Calculations with PBE in Quantum ESPRESSO 7.5 yield the formation energy, mean nearest-neighbour distance and density for 11 crystals that contain silicon. These values make up the table. The formula alone fixes the mean atomic mass listed in the table.

```
crystal             formation energy (eV/atom)  mean nearest-neighbour distance (Å)  density (g/cm³)  mean atomic mass (u)
Mo3Si (Pm-3n)                          −0.3206                                 2.52             8.90                    79
Cs2Sr8Si3S5 (Fmm2)                     −0.9493                                 2.87             3.35                    67
Zr2TiTaSi4 (Pmm2)                      −0.4496                                 2.64             6.51                    65
Si2Sn (I4/mmm)                          0.3894                                 2.68             4.90                    58
TiNiSiGe (Pmn2_1)                      −0.4011                                 2.43             6.16                    52
ZrTiSi2 (Cmmm)                         −0.5139                                 2.65             4.95                    49
CoRuSi4 (R-3m)                         −0.3530                                 2.32             5.40                    45
SrAl2Si2 (P-3m1)                       −0.3039                                 2.66             2.89                    40
ZrSiO4 (Cmmm)                          −2.8103                                 1.87             4.81                    31
MgZnSiGeO6 (R3)                        −2.1081                                 1.86             4.89                    29
Mg2TiSiO6 (Cm)                         −2.7101                                 1.85             3.62                    22
```

Among these crystals, Cs2Sr8Si3S5 reaches the largest mean nearest-neighbour distance. The crystal with the smallest mean nearest-neighbour distance is Mg2TiSiO6. The mean nearest-neighbour distance broadly follows the mean atomic mass. The tendency does not hold for Mo3Si and Si2Sn. Although the mean atomic mass is higher for Mo3Si, at 79 u compared with 58 u, its mean nearest-neighbour distance of 2.52 Å is smaller than the 2.68 Å of Si2Sn.